Comparing crystals of two elements by minimum direct gaps

Using B3LYP in Quantum ESPRESSO, we calculated the minimum direct gaps of 10 crystals of two elements, and the results are collected in the table below. Before any of these values were calculated, the structures were relaxed using r2SCAN. The mean atomic mass is given by the formula of each crystal, not by the calculations.

```
crystal     structure  mean atomic mass (u)  minimum direct gap (eV)
Mg2C     antifluorite                 20.21                      2.8
TiO2             Pbca                 26.62                      4.1
LiF         CsCl type                 12.97                     11.4
SrO         rock salt                 51.81                      5.3
V2O5             Pmmn                 25.98                      3.8
KF          rock salt                 29.05                      8.5
CaCl2          rutile                 36.99                      7.2
HfO2           Pca2_1                 70.16                      6.7
Mg2Si    antifluorite                 25.56                      3.0
MgO         rock salt                 20.15                      7.0
```

There is no obvious pattern linking the mean atomic mass to the minimum direct gap in this set. Mg2C and MgO have almost the same mean atomic mass, 20.21 u and 20.15 u, yet their minimum direct gap differs clearly: 2.8 eV against 7.0 eV.